Computed minimum direct gaps for crystals that contain silicon

For 6 crystals that contain silicon, the minimum direct gaps come from calculations with LDA in PySCF 2.15.1. The table collects them. All structures come from an earlier relaxation with PBE+D3(BJ). The mean atomic mass column is not computed. It is fixed by the chemical formula.

| crystal | mean atomic mass (u) | minimum direct gap (eV) |
|---|---|---|
| SiPbN2 (P3m1) | 66 | 1.069 |
| SiGeN2 (P3m1) | 32 | 1.419 |
| SiS2 (I-42d) | 31 | 2.856 |
| SiS2 (CdI2 type) | 31 | 1.948 |
| SiS2 (P2_1/c) | 31 | 2.900 |
| SiS2 (Ibam) | 31 | 2.708 |

In general, a higher mean atomic mass goes with a smaller minimum direct gap. The minimum direct gap ranges from 1.069 eV for SiPbN2 to 2.900 eV for SiS2 (P2_1/c).